Densities of states near the Fermi level of crystals of three elements

We calculated the densities of states near the Fermi level of 11 crystals of three elements with PBEsol in VASP 6.6.1. The table gives the values. Structural relaxation had been carried out earlier with PBE, and the relaxed structures were used as given. The mean atomic mass was taken from the chemical formula and was not calculated.

| crystal | structure | DOS within 0.2 eV of the Fermi level (states/eV per atom) | mean atomic mass (u) |
|---|---|---|---|
| Ba3Ca2Bi3 | P-4m2 | 0.658 | 140 |
| AlPd3Pb2 | R-3m | 0.550 | 127 |
| Ta2AsP | Imm2 | 0.142 | 117 |
| TiTaRu2 | P4/mmm | 0.838 | 108 |
| TiTaNi4 | F-43m | 1.426 | 77 |
| HfNb3Si4 | Pm | 0.526 | 71 |
| Al3CuIr | P3m1 | 0.204 | 67 |
| Zr3CN | R3c | 0.776 | 60 |
| MnFe2Ni3 | P2/m | 0.780 | 57 |
| Zr2TiS6 | P-3m1 | 0.368 | 47 |
| Al4CuAg | P4/mmm | 0.327 | 47 |

Of the crystals in the table, TiTaNi4 had the highest density of states near the Fermi level, at 1.426 states/eV per atom, and Ta2AsP the lowest density of states near the Fermi level, at 0.142 states/eV per atom. Within this set, knowing the density of states near the Fermi level of a crystal said little about its mean atomic mass. Averaged over the 3 crystals that contain titanium, the density of states near the Fermi level was 0.877 states/eV per atom. For the other crystals, the mean was 0.495 states/eV per atom.